Calculations with r2SCAN in VASP gave the band gaps of 9 crystals that contain magnesium, which are listed in the table. Mean atomic masses were taken from the formulas, not from the calculations.

```json
[
  {"crystal": "MgI2 (fluorite)", "mean atomic mass (u)": 93, "band gap (eV)": 1.29},
  {"crystal": "NaMgBr3 (cubic perovskite)", "mean atomic mass (u)": 57, "band gap (eV)": 3.63},
  {"crystal": "MgSe (CsCl type)", "mean atomic mass (u)": 52, "band gap (eV)": 0.00},
  {"crystal": "MgZn7O8 (P3m1)", "mean atomic mass (u)": 38, "band gap (eV)": 1.53},
  {"crystal": "K8MgZn7F24 (Pm-3m)", "mean atomic mass (u)": 31, "band gap (eV)": 5.89},
  {"crystal": "MgZnO2 (R3m)", "mean atomic mass (u)": 30, "band gap (eV)": 2.21},
  {"crystal": "MgS (Imm2)", "mean atomic mass (u)": 28, "band gap (eV)": 4.13},
  {"crystal": "MgO (Pm)", "mean atomic mass (u)": 20, "band gap (eV)": 4.06},
  {"crystal": "MgH2 (rutile)", "mean atomic mass (u)": 9, "band gap (eV)": 4.46}
]
```

- In most pairs of crystals, the one with the higher mean atomic mass had the smaller band gap.
- Not every pair followed it. K8MgZn7F24 had a higher mean atomic mass than MgO (31 u against 20 u), but a band gap of 5.89 eV, which was larger than the 4.06 eV of MgO.
- Another exception was found for NaMgBr3, which had a higher mean atomic mass than MgZn7O8 (57 u and 38 u) but a band gap that was larger (3.63 eV and 1.53 eV).
- K8MgZn7F24 came out with the largest band gap (5.89 eV), while MgSe had the smallest (0.00 eV).